Defect formation energy, maximum gap near the Fermi level and maximum atomic spin moment of indium vacancies

For 16 indium vacancies, we calculated defect formation energy, maximum gap near the Fermi level and maximum atomic spin moment with PBEsol in VASP. The results are in the table.

| crystal | crystal structure | defect | defect formation energy (eV) | max. gap near the Fermi level (eV) | max. spin moment of an atom (μB) |
|---|---|---|---|---|---|
| BaInBO3F2 | P-62c | In vacancy, cell of 47 atoms | 8.356 | 3.380 | 0.50 |
| LiTi2InO6 | R3 | In vacancy, cell of 39 atoms | 8.634 | 3.040 | 0.36 |
| ScGaIn2O6 | R3 | In vacancy (site 2 of 2), cell of 39 atoms | 7.885 | 2.399 | 0.37 |
| Mg2AlIn3O8 | R-3m | In vacancy, cell of 27 atoms | 8.290 | 2.080 | 0.37 |
| AlIn3O6 | R3 | In vacancy (site 3 of 3), cell of 39 atoms | 7.999 | 1.623 | 0.36 |
| GaInO3 | R32 | In vacancy, cell of 39 atoms | 7.941 | 1.395 | 0.39 |
| Al2GaInN4 | Pm | In vacancy, cell of 31 atoms | 5.855 | 1.263 | 0.43 |
| In2O3 | Ia-3 | In vacancy (site 1 of 2), cell of 39 atoms | 9.172 | 1.147 | 0.25 |
| AlGaInP3 | Imm2 | In vacancy, cell of 29 atoms | 3.856 | 1.131 | 0.11 |
| ScAl2InN4 | P3m1 | In vacancy, cell of 31 atoms | 6.045 | 0.928 | 0.49 |
| Sc2Al2InN5 | R3m | In vacancy, cell of 39 atoms | 4.151 | 0.864 | 0.14 |
| GaInCu2O4 | P-3m1 | In vacancy, cell of 31 atoms | 5.585 | 0.447 | 0.22 |
| Al2In2PN3 | Pm | In vacancy (next to 2 N and 2 P), −2.4% biaxial strain in the (001) plane, cell of 31 atoms | -1.231 | 0.439 | 0.32 |
| In2HgTe4 | I-4 | In vacancy (site 1 of 2), cell of 34 atoms | 2.450 | 0.423 | 0.11 |
| InAlN2 | I-42d | In vacancy, cell of 31 atoms | 5.740 | 0.326 | 0.16 |
| ZnIn2Se4 | I-4 | In vacancy (site 1 of 2), cell of 34 atoms | 3.772 | 0.255 | 0.25 |

The maximum gap near the Fermi level is largest for the In vacancy in BaInBO3F2, with 3.380 eV, and smallest for the In vacancy in ZnIn2Se4, with 0.255 eV. Where the maximum gap near the Fermi level is larger, the defect formation energy is usually higher too. The In vacancy in ScGaIn2O6 and the In vacancy in In2O3 break the trend. With 2.399 eV, the maximum gap near the Fermi level of the In vacancy in ScGaIn2O6 is larger than the 1.147 eV of the In vacancy in In2O3. The defect formation energy of the In vacancy in ScGaIn2O6 is lower, though: 7.885 eV against 9.172 eV. The 8 crystals that contain oxygen have a mean maximum gap near the Fermi level of 1.939 eV. For the others, the mean is 0.704 eV. The energies refer to neutral defects. Atoms added or removed come from or go to the pure elements.